Calculated values of formation energy and density of states near the Fermi level, crystals of space group P6_3/mmc

This table collects calculated formation energy and density of states near the Fermi level for 9 crystals of space group P6_3/mmc. The calculations used LDA and were carried out in Quantum ESPRESSO.

| crystal | formation energy (eV/atom) | DOS within 0.2 eV of the Fermi level (states/eV per atom) |
|---|---|---|
| SrRhAs | −0.81 | 0.900 |
| Li2CuP | −0.62 | 0.090 |
| Ni2Si | −0.58 | 0.535 |
| Li2CuAs | −0.55 | 0.084 |
| Zr3Pt | −0.45 | 1.043 |
| Li2CuSb | −0.44 | 0.084 |
| Ti3Pb | −0.14 | 1.086 |
| Na2MgCd | 0.00 | 0.503 |
| Tl3Pb | 0.01 | 0.487 |

In this set, the density of states near the Fermi level does not follow the formation energy in any clear way. The largest and smallest values of formation energy are found for Tl3Pb (0.01 eV/atom) and SrRhAs (−0.81 eV/atom) respectively.